Change in volume per atom and distance to the site's neighbours of point defects in crystals that contain gallium

Here are 10 point defects in crystals that contain gallium with their change in volume per atom and distance to the site's neighbours. The values were calculated with PBE+D4, using CP2K 2026.2.

```
crystal,crystal structure,defect,change in volume (%),mean distance to neighbours (Å)
InGaZnO4,R3m,25% N,1.44,2.19
AlGaInSb3,P3m1,"As-doped, cell of 24 atoms",-1.73,2.55
Ga2InP3,Cm,12.5% Zn,-0.47,2.36
LiGaS2,R3m,25% Br,13.23,2.76
LiGaAu,half-Heusler,25% Cu,-1.27,2.60
GaAlSb2,P3m1,11.1% Si,0.15,2.65
Al4Ga2Sb3As3,Cm,11.1% Se,-0.60,2.57
Ga2In2SbAs3,Pm,"Zn-doped, cell of 32 atoms",-1.87,2.52
GaIn3Se4,P3m1,"Te-doped, cell of 32 atoms",1.40,2.81
Ga2InAsP2,P3m1,"S-doped, cell of 24 atoms",1.31,2.50
```

I could not find any clear connection between the change in volume per atom and the distance to the site's neighbours in these crystals. If you separate out the 6 crystals that contain indium, their mean distance to the site's neighbours is 2.49 Å, compared with 2.65 Å for the rest. Te-doped GaIn3Se4 has the largest distance to the site's neighbours in the table, at 2.81 Å. The smallest distance to the site's neighbours belongs to InGaZnO4 with 25% N, at 2.19 Å.